Table of volume per atom and formation energy for a set of crystals of space group Pm

This report covers 6 crystals of space group Pm. Their volume per atom and formation energy were obtained from PBEsol calculations carried out in VASP and are given in the following table.

```
crystal,volume per atom (Å³),formation energy (eV/atom)
SiGe5P8,22.2,0.2049
AlGa7Sb2N6,15.2,-0.2043
AlGa2N3,11.1,-0.9111
Mg3Co5O8,11.1,-1.3994
Cd2Hg2Se3S,27.7,-0.3775
Hf3Nb2Mo3N8,10.7,-1.1281
```

Crystals with a higher formation energy tend to have a larger volume per atom as well, although the relation is not strict. One departure from the trend concerns SiGe5P8 and Cd2Hg2Se3S. With a formation energy of 0.2049 eV/atom, SiGe5P8 lies above Cd2Hg2Se3S at -0.3775 eV/atom, but its volume per atom, 22.2 Å³, is smaller than that of Cd2Hg2Se3S, 27.7 Å³. The highest formation energy in the table belongs to SiGe5P8 (0.2049 eV/atom), the lowest to Mg3Co5O8 (-1.3994 eV/atom).